### Minimum direct gaps of crystals that contain hydrogen from calculation

Calculations with LAK in VASP 6.6.1 provided the minimum direct gaps of the 16 crystals that contain hydrogen listed here. The geometries were taken from an earlier relaxation with PBEsol. The mean atomic mass is not a calculated result but follows directly from the formula.

\begin{tabular}{lrrr}
\hline
crystal & structure & minimum direct gap (eV) & mean atomic mass (u) \\
\hline
Li2TiZnH8 & P-1 & 1.83 & 11 \\
NaAgH2O2 & Pma2 & 1.95 & 27 \\
Ca2HN & P-3m1 & 2.15 & 24 \\
NaAgH2O2 & Pm & 2.15 & 27 \\
InH3O3 & P6\_3/m & 3.42 & 24 \\
CaH12I2O6 & P321 & 3.74 & 19 \\
KH & rock salt & 3.94 & 20 \\
LiH & rock salt & 3.95 & 4 \\
BaH2 & Pnma & 3.99 & 46 \\
Li6HS2I & C2 & 4.46 & 23 \\
SrH2 & Pnma & 4.56 & 30 \\
Li6HS2Cl & C2 & 4.57 & 14 \\
BaGaBH2O3 & P6\_3/m & 4.71 & 33 \\
YH3O3 & P6\_3 & 4.76 & 20 \\
ScH3O3 & P6\_3/m & 5.06 & 14 \\
CaH12Cl2O6 & P321 & 5.60 & 10 \\
\hline
\end{tabular}

The largest minimum direct gap belongs to CaH12Cl2O6 (5.60 eV). The smallest belongs to Li2TiZnH8 (1.83 eV). A plot of the minimum direct gap against the mean atomic mass would show no clear trend for this set.

Some of these crystals exist only on paper, and calculations of this kind do not show which of them can be made.